## Indium-doped crystals: distance to the site's neighbours, change in volume per atom and maximum gap near the Fermi level

Calculated values (PBEsol, VASP) of the distance to the site's neighbours, change in volume per atom and maximum gap near the Fermi level are tabulated for 11 indium-doped crystals.

```
crystal	crystal structure	defect	mean distance to neighbours (Å)	change in volume (%)	max. gap near the Fermi level (eV)
Li2PtH4	I4/mmm	In-doped, cell of 28 atoms	1.77	7.6	1.5
Ge2SiN4	I-42d	In-doped, cell of 28 atoms	2.08	3.2	2.1
BaSrTi2O6	P4mm	In-doped, cell of 40 atoms	2.12	2.7	2.3
Al5BN6	R3	In-doped, cell of 48 atoms	2.12	1.6	3.8
MgO	wurtzite	In-doped, cell of 36 atoms	2.14	2.8	2.7
NaLiGeTeO6	R3	In-doped, cell of 40 atoms	2.14	3.0	2.7
ZrHfO4	Cmmm	In-doped, cell of 24 atoms	2.16	1.1	3.6
ZnGeN2	R-3m	In-doped, cell of 28 atoms	2.25	3.4	0.6
MgCdHgS3	P3m1	In-doped, cell of 24 atoms	2.50	1.3	0.8
AlGa5P6	P3m1	In-doped, cell of 36 atoms	2.51	1.3	1.3
Al2CdSe4	I4_1/amd	In-doped, cell of 28 atoms	2.62	1.0	0.9
```

As a rule, the change in volume per atom falls as the distance to the site's neighbours rises in this table. An exception is In-doped ZnGeN2: its distance to the site's neighbours is larger than that of In-doped Al5BN6 (2.25 Å against 2.12 Å), yet its change in volume per atom is larger (3.4 % against 1.6 %).

The 3 crystals that contain aluminium have a mean change in volume per atom of 1.3 %, the others one of 3.1 %. In-doped Li2PtH4 has the largest change in volume per atom (7.6 %) and In-doped Al2CdSe4 the smallest change in volume per atom (1.0 %).